### A table of band gaps for crystals of space group Immm that contain oxygen

For this table we took 7 crystals of space group Immm that contain oxygen and ran SCAN calculations in VASP to get their band gaps. Before any of this, the crystal structures had been relaxed with PBE. The mean atomic mass in the table was not a calculated result. It followed directly from the formula.

| crystal | mean atomic mass (u) | band gap (eV) |
|---|---|---|
| Mg2ZnO3 | 27.00 | 3.3 |
| Pt2RhIrO8 | 67.77 | 0.0 |
| Mg4ZnO5 | 24.26 | 3.8 |
| Hf2SiSnO8 | 52.65 | 2.5 |
| ZrTiGe2O8 | 34.36 | 1.8 |
| Hf2GeSnO8 | 56.36 | 2.4 |
| Mg4CdO5 | 28.96 | 2.8 |

There was a rough trend the other way round: a larger band gap tended to come with a lower mean atomic mass. One exception was Hf2SiSnO8 against ZrTiGe2O8. Hf2SiSnO8 had the larger band gap (2.5 eV against 1.8 eV), yet its mean atomic mass was higher, 52.65 u against 34.36 u. Mg4ZnO5 stood out with the largest band gap of the set, 3.8 eV, and Pt2RhIrO8 with the smallest band gap, 0.0 eV. Averaged over the 3 crystals that contain magnesium, the band gap came to 3.3 eV, and over the rest to 1.7 eV. Calculations of this sort did not show which of these crystals can be made, and some of them have only ever existed on paper.